Take 16 films that contain copper. Their surface energy and mean nearest-neighbour distance were worked out with PET-MAD-S 1.6 in UPET 0.3.1, and that is what the table shows.

```
crystal,crystal structure,film,surface energy (J/m²),mean nearest-neighbour distance (Å)
Zr2Hf2CuAu(100),C2/m,11.2 Å,2.5,2.8328
Al2CuSiN4(11-20),P-6m2,6.3 Å,1.8,1.8090
NiCu5(100),C2/m,8.2 Å,1.7,2.4705
Al4CuRh(100),I422,11.9 Å,1.7,2.4911
Al2CuIr(110),P4/mmm,10.5 Å,1.7,2.5346
ZnCu2(100),C2/m,3.9 Å,1.6,2.4645
Al4CuW(110),Cmme,6.7 Å,1.5,2.5359
LaAl3Cu(100),I4mm,8.5 Å,1.3,2.5987
CuAg(11-20),R-3m,5.5 Å,1.3,2.5491
Al2CuAu(100),P2_1/m,6.2 Å,1.2,2.4809
Cu3Sn(0001),P6_3/mmc,6.4 Å,1.1,2.6059
Al5Cu(001),P2/m,20.0 Å,1.0,2.6888
ScCu2N2Cl(11-20),P-6m2,9.5 Å,0.7,2.0295
BaCu2S2(100),I4/mmm,3.9 Å,0.6,2.3662
CuAuSnBi(11-20),P3m1,4.4 Å,0.6,2.5886
CuBSe2(110),I-42d,7.4 Å,0.3,2.1031
```

Of all the crystals here, the mean nearest-neighbour distance is largest for Zr2Hf2CuAu(100) (2.8328 Å) and smallest for Al2CuSiN4(11-20) (1.8090 Å). In this table the mean nearest-neighbour distance and the surface energy don't show any clear relation to each other.